Mean nearest-neighbour distance and density of crystals of space group P-3m1 that contain oxygen

Listed here are 10 crystals of space group P-3m1 that contain oxygen with their mean nearest-neighbour distance and density. The values come from calculations with PET-OMat-S+D3(BJ), run in UPET. The column of mean atomic masses is taken from the formulas and not from the calculations. Some of these crystals exist only on paper, and calculations like these do not tell whether all of them can be made.

| crystal | mean atomic mass (u) | mean nearest-neighbour distance (Å) | density (g/cm³) |
|---|---|---|---|
| Bi2SO2 | 96 | 2.462 | 8.737 |
| CdCu2SnO4 | 53 | 2.121 | 6.780 |
| Mg2ZnO3 | 27 | 2.110 | 4.696 |
| Sc2O3 | 28 | 2.104 | 4.158 |
| Rb2Al2Sb2O7 | 45 | 1.991 | 4.060 |
| RbK3Cr2O8 | 31 | 1.948 | 2.736 |
| K3NaCr2O8 | 27 | 1.925 | 2.772 |
| LuScAl2O6 | 37 | 1.923 | 5.678 |
| GaInCu2O4 | 47 | 1.910 | 6.237 |
| ZrW2O8 | 53 | 1.827 | 5.155 |

- In most cases, a crystal whose mean atomic mass is higher also has a higher density.
- Compared with Mg2ZnO3, RbK3Cr2O8 has a higher mean atomic mass, 31 u against 27 u. Even so, its density of 2.736 g/cm³ is lower than that of Mg2ZnO3, 4.696 g/cm³.
- That RbK3Cr2O8 is less dense than Mg2ZnO3 while having heavier atoms follows from the volumes. Each atom of RbK3Cr2O8 takes up 18.84 Å³, each atom of Mg2ZnO3 9.55 Å³, and density is the mean atomic mass divided by this volume.
- Bi2SO2 shows the highest density in the table (8.737 g/cm³), while RbK3Cr2O8 shows the lowest (2.736 g/cm³).